Computed net spin moment per atom and surface energy of selected films with (11-20) faces

We calculated the net spin moment per atom and surface energy of 7 films with (11-20) faces with PBE in FLEUR, and the table summarizes the results.

| crystal | crystal structure | film | net moment per atom (μB) | surface energy (J/m²) |
|---|---|---|---|---|
| CrTe(11-20) | NiAs type | 4.1 Å | 2.00 | 0.3 |
| GdYSb2(11-20) | R-3m | 4.4 Å | 1.75 | 0.9 |
| GdInN2(11-20) | R-3m | 7.0 Å | 1.75 | 1.5 |
| AlCo(11-20) | R-3m | 8.1 Å | 0.37 | 1.8 |
| Ni(11-20) | hcp | 7.5 Å | 0.69 | 2.2 |
| FeNi(11-20) | R-3m | 8.8 Å | 1.73 | 2.2 |
| Co2Ir(11-20) | CdI2 type | 6.6 Å | 1.31 | 2.4 |

The net spin moment per atom ranges from 0.37 μB for AlCo(11-20) to 2.00 μB for CrTe(11-20). Crystals with a larger net spin moment per atom mostly have a lower surface energy, though this is a tendency and not a strict rule. Compare Co2Ir(11-20) with AlCo(11-20). Although Co2Ir(11-20) has the larger net spin moment per atom (1.31 μB versus 0.37 μB), its surface energy of 2.4 J/m² is higher than the 1.8 J/m² of AlCo(11-20). With net spin moments per atom of 1.75 μB and 1.73 μB, GdYSb2(11-20) and FeNi(11-20) are hardly different in this respect. Their surface energies, 0.9 J/m² and 2.2 J/m², are clearly apart.